Entries: 13 crystals that contain tantalum. For each, birefringence and transverse speed of sound as calculated with PBE (VASP 6.6.1).

```
crystal                birefringence, extraordinary less ordinary index  transverse speed of sound (km/s)
TaNbB2O8 (I-4m2)                                                −0.0106                             4.840
LaTaSi2O8 (I-4m2)                                                0.0842                             3.435
LiTaO3 (R3c)                                                     0.0222                             3.421
LaTaGe2O8 (I-4m2)                                                0.1351                             3.154
Li2TaPO6 (R-3)                                                   0.0897                             4.618
TaFeSb (half-Heusler)                                            0.0000                             2.803
LaTi2TaO8 (I-4m2)                                                0.2145                             3.061
Na2TaNbO6 (Fm-3m)                                                0.0000                             4.428
K2TaSbO6 (Fm-3m)                                                 0.0000                             4.396
Ba2Ta2O7 (Fd-3m)                                                 0.0000                             3.419
Ta2Zn2O7 (Fd-3m)                                                 0.0000                             3.150
Sr2Ta2O7 (Fd-3m)                                                 0.0000                             3.722
LiTa2AgO6 (R3)                                                  −0.0237                             2.708
```

Transverse speed of sound versus birefringence: no discernible pattern. Not all of these crystals are necessarily makeable. This type of calculation does not decide that, and some exist only on paper.